**Computed band gap and effective electron mass for a set of crystals of space group Pm**

This table gives calculated band gap and effective electron mass for 10 crystals of space group Pm. The method is PBE+D3(BJ), and the program is VASP 6.6.1.

| crystal | band gap (eV) | electron mass (mₑ) |
|---|---|---|
| GaInSeS | 0.703 | 0.120 |
| Bi4Sb4TeSe5S6 | 0.457 | 0.183 |
| Bi4Sb4Te6SeS5 | 0.365 | 0.234 |
| Sb8Te3Se2S7 | 0.538 | 0.286 |
| Sb8TeSe5S6 | 0.708 | 0.295 |
| GeSnSeS3 | 0.475 | 0.466 |
| W3MoTe2Se4S2 | 0.636 | 0.555 |
| LaVAs2Cl2 | 0.381 | 0.603 |
| Mo4TeSeS6 | 0.516 | 0.726 |
| HfTiAs2Br2 | 0.936 | 1.119 |

Sorting by band gap leaves the effective electron mass without a recognisable pattern. Averaged over the 4 crystals that contain antimony, the effective electron mass is 0.249 mₑ. For the remaining crystals it is 0.598 mₑ.